**Calculated density and minimum optical phonon frequency for a set of crystals of space group Imm2**

Below are 8 crystals of space group Imm2 with their density and minimum optical phonon frequency. The values were calculated with MACE-MPA-0+D3(BJ), using MACE 0.3.16.

```
crystal    density (g/cm³)  min. optical phonon at Γ (cm⁻¹)
BaHfAl2O6            6.987                          -185.29
Si2SnPbO8            6.642                          -217.68
Mo2TeS3              5.910                            23.54
YScGaN3              5.772                          -157.82
Cd2HgS3              5.644                            29.22
WMo3S8               5.641                            22.52
SnSiO4               2.845                          -108.73
KNO2                 1.883                            98.21
```

The minimum optical phonon frequency ranges from -217.68 cm⁻¹ for Si2SnPbO8 to 98.21 cm⁻¹ for KNO2. As a tendency, a higher density goes with a lower minimum optical phonon frequency. Compare Mo2TeS3 with SnSiO4: density 5.910 g/cm³ against 2.845 g/cm³, minimum optical phonon frequency 23.54 cm⁻¹ against -108.73 cm⁻¹. The density of Mo2TeS3 is higher, and still its minimum optical phonon frequency is higher. Of the crystals, 3 contain sulfur. Their mean minimum optical phonon frequency is 25.09 cm⁻¹, that of the others -114.26 cm⁻¹. If you see a negative number among the phonon frequencies, that is an imaginary frequency, so the structure would not be stable in this form.